### Computed effective electron mass, volume per atom, minimum direct gap and effective hole mass for crystals of space group P2_1/c

The table below holds the effective electron mass, volume per atom, minimum direct gap and effective hole mass of 7 crystals of space group P2_1/c, obtained from PBE calculations performed in VASP 6.6.1.

```
crystal   electron mass (mₑ)  volume per atom (Å³)  minimum direct gap (eV)  hole mass (mₑ)
Na2ZnTe2               0.171                  30.5                    1.695            0.45
NaSb                   0.240                  30.4                    0.585            0.62
LaAgTeS                0.379                  25.7                    0.707            0.33
Lu2SiO5                0.464                  12.4                    4.819            2.15
ZnGeN2                 0.172                  12.4                    1.489            0.59
HfO2                   1.451                  11.7                    4.069            2.40
TaNO                   0.843                  10.9                    2.161            1.21
```

The minimum direct gap spans from 0.585 eV for NaSb to 4.819 eV for Lu2SiO5. A larger effective hole mass mostly goes with a larger minimum direct gap. Compared with Na2ZnTe2, NaSb has a larger effective hole mass, 0.62 mₑ against 0.45 mₑ, and nevertheless a smaller minimum direct gap, 0.585 eV against 1.695 eV.